# Calculated lattice parameter a and density for crystals of space group P-6m2 that contain nitrogen

Using CP2K with PBE, the lattice parameter a and density were calculated for 15 crystals of space group P-6m2 that contain nitrogen. The table below shows what came out. The mean atomic mass is not a result of the calculations. It follows directly from the chemical formula. One point to remember is that some of these crystals exist only on paper. Calculations of this kind do not show whether they can all be made.

| crystal | a (Å) | mean atomic mass (u) | density (g/cm³) |
|---|---|---|---|
| GaInN2 | 3.62 | 53.1 | 6.4 |
| TiCrN2 | 3.40 | 32.0 | 5.1 |
| GaAlN2 | 3.33 | 31.2 | 4.8 |
| ZrTiN2 | 3.08 | 41.8 | 6.3 |
| ZrNbN2 | 3.08 | 53.0 | 7.7 |
| HfTa2NbN4 | 3.00 | 86.2 | 13.1 |
| Ti2NCl | 3.00 | 36.3 | 4.8 |
| HfTa5N6 | 2.98 | 97.3 | 15.0 |
| Hf2WMoN4 | 2.98 | 86.6 | 13.3 |
| TaNbN2 | 2.95 | 75.5 | 11.5 |
| HfNbV2N4 | 2.94 | 53.7 | 8.9 |
| NbMo3N4 | 2.89 | 54.6 | 8.7 |
| HfSiN2 | 2.87 | 58.6 | 9.6 |
| W2MoN3 | 2.86 | 84.3 | 13.6 |
| W5MoN6 | 2.86 | 91.6 | 14.8 |

It is instructive to compare Ti2NCl with HfTa5N6. Their lattice parameter a is almost the same (3.00 Å and 2.98 Å), yet the density is 4.8 g/cm³ for Ti2NCl and 15.0 g/cm³ for HfTa5N6. Comparing any two crystals in the table, the one with the larger lattice parameter a will usually have the lower density. This is a general pattern rather than a rule without exceptions.

One exception is given by HfTa5N6 and HfSiN2, with values of lattice parameter a of 2.98 Å and 2.87 Å and values of density of 15.0 g/cm³ and 9.6 g/cm³. Here the crystal with the larger lattice parameter a, HfTa5N6, has the higher density. Let us look at one more case that does not follow the pattern. For HfTa2NbN4 the lattice parameter a is 3.00 Å and for NbMo3N4 it is 2.89 Å, so HfTa2NbN4 has the larger lattice parameter a. Even so, its density of 13.1 g/cm³ is higher than the value of 8.7 g/cm³ for NbMo3N4. On average, the lattice parameter a is 2.90 Å for the 4 crystals that contain molybdenum and 3.11 Å for all the others.